Density of states near the Fermi level and substitution energy in a set of point defects in crystals that contain arsenic

Below are the density of states near the Fermi level and substitution energy of 11 point defects in crystals that contain arsenic. We calculated them with PBE, using GPAW.

```
crystal    crystal structure                      defect  DOS within 0.4 eV of the Fermi level (states/eV per atom)  substitution energy (eV)
ZrAs2                   Pnma  Bi-doped, cell of 24 atoms                                                       0.21                     1.326
NaFeAs                P4/nmm  Hf-doped, cell of 24 atoms                                                       0.67                    -0.096
BeGeAs2                  R3m  Bi-doped, cell of 28 atoms                                                       0.12                     1.190
GaAl3As4                P2/m  Si-doped, cell of 32 atoms                                                       0.32                     0.820
ZnSiAs2                  R3m  Ag-doped, cell of 28 atoms                                                       0.23                     1.192
BaRu2As2              I4/mmm  Ge-doped, cell of 25 atoms                                                       0.42                     0.585
Cu8SbAs3                Amm2  Sn-doped, cell of 24 atoms                                                       0.32                     0.014
InPt5As               P4/mmm  Sn-doped, cell of 28 atoms                                                       0.28                     0.345
Al2AsP                 P-3m1  Ge-doped, cell of 48 atoms                                                       0.22                     1.306
CaAl2InAs               P3m1  Pb-doped, cell of 30 atoms                                                       0.39                     0.503
KCu4As2                 R-3m  Si-doped, cell of 28 atoms                                                       0.30                     0.705
```

The substitution energy ranges from -0.096 eV for Hf-doped NaFeAs to 1.326 eV for Bi-doped ZrAs2. Here substitution energy and density of states near the Fermi level mostly move in opposite directions. A higher substitution energy usually comes with a lower density of states near the Fermi level. Si-doped GaAl3As4 and Sn-doped InPt5As break the pattern. With 0.820 eV against 0.345 eV, Si-doped GaAl3As4 has the higher substitution energy. Its density of states near the Fermi level of 0.32 states/eV per atom is higher than the 0.28 states/eV per atom of Sn-doped InPt5As. All defects here are neutral. Atoms are exchanged with the pure elements when computing their energies.